We calculated band gap and ionisation energy for 9 films with (001) faces. All values come from PBEsol calculations carried out in Quantum ESPRESSO.

```
crystal	crystal structure	film	band gap (eV)	ionisation energy (eV)
NaPF6(001)	Fm-3m	11.7 Å	7.15	9.36
LiCl(001)	rock salt	12.8 Å	5.93	7.05
AlPO4(001)	P2_1	13.4 Å	4.68	7.84
CsI(001)	rock salt	11.4 Å	3.94	5.48
NaAsBrF5(001)	–	8 Å, Br at the surface	2.91	7.41
ScNbO4(001)	P2/c	7.6 Å	2.78	6.53
Si(001)	diamond	6.8 Å, H-capped	1.56	5.24
Ge(001)	diamond	8.5 Å, H-capped	1.22	4.78
PbS(001)	rock salt	8.8 Å	0.88	4.44
```

Of all the entries, NaPF6(001) reaches the highest ionisation energy and PbS(001) the lowest, with 9.36 eV and 4.44 eV respectively. On the whole, band gap and ionisation energy rise together in this table: where the band gap is larger, the ionisation energy is mostly higher too. A departure from this pattern is seen for LiCl(001) and AlPO4(001). Their band gaps are 5.93 eV and 4.68 eV, so LiCl(001) has the larger band gap, but the ionisation energies are 7.05 eV and 7.84 eV, so the ionisation energy of LiCl(001) is lower.